For 15 point defects in crystals that contain zirconium, maximum shift of a host atom and defect formation energy were calculated with MACE-MPA-0+D3(BJ) in MACE 0.3.16. The table sums up what came out.

```
crystal     crystal structure                                             defect  max. shift of a host atom (Å)  defect formation energy (eV)
ZrHfSi2O8                  Pm                   O interstitial, cell of 25 atoms                          1.113                           1.6
ZrSnS4                   P3m1                       Zr vacancy, cell of 23 atoms                          1.020                           6.6
ZrTiPb2O6                Pmm2                Zr-on-Pb antisite, cell of 30 atoms                          0.917                          −3.3
ThZrTiO6                   Cm                       Th vacancy, cell of 35 atoms                          0.703                          17.4
Ba2ZrHfO6              P4/mmm                  Ba interstitial, cell of 31 atoms                          0.565                           9.6
ZrHfO4                   P2_1                  Hf interstitial, cell of 25 atoms                          0.365                           4.1
ZrSe2               CdI2 type                       Se vacancy, cell of 26 atoms                          0.265                           2.2
Zr3Ge3N8                 R-3m         Zr vacancy (4-fold site), cell of 27 atoms                          0.229                           8.4
ZrHf2TiO8                  Pm                  Ti interstitial, cell of 25 atoms                          0.212                           2.3
ZrHf3Se3S5                 Cm         Se vacancy (site 3 of 3), cell of 23 atoms                          0.164                           3.0
Mg4ZrTiO8                C2/m         Mg vacancy (4-fold site), cell of 27 atoms                          0.130                           8.3
ZrHfS4                  P-3m1         S vacancy (next to 3 Hf), cell of 23 atoms                          0.129                           3.7
ZrO2                   Pca2_1          O vacancy (3-fold site), cell of 23 atoms                          0.115                           6.1
ZrSO                   P4/nmm                        O vacancy, cell of 23 atoms                          0.071                           5.2
ZrHf3O8                 I-42m  Zr-on-Hf antisite (site 2 of 2), cell of 24 atoms                          0.032                           0.6
```

The maximum shift of a host atom is largest for the O interstitial in ZrHfSi2O8, at 1.113 Å, and smallest for the Zr-on-Hf antisite in ZrHf3O8, at 0.032 Å. We could not find any clear link between defect formation energy and maximum shift of a host atom in these results. We treat the defects as neutral and take the pure elements as the source and sink for exchanged atoms.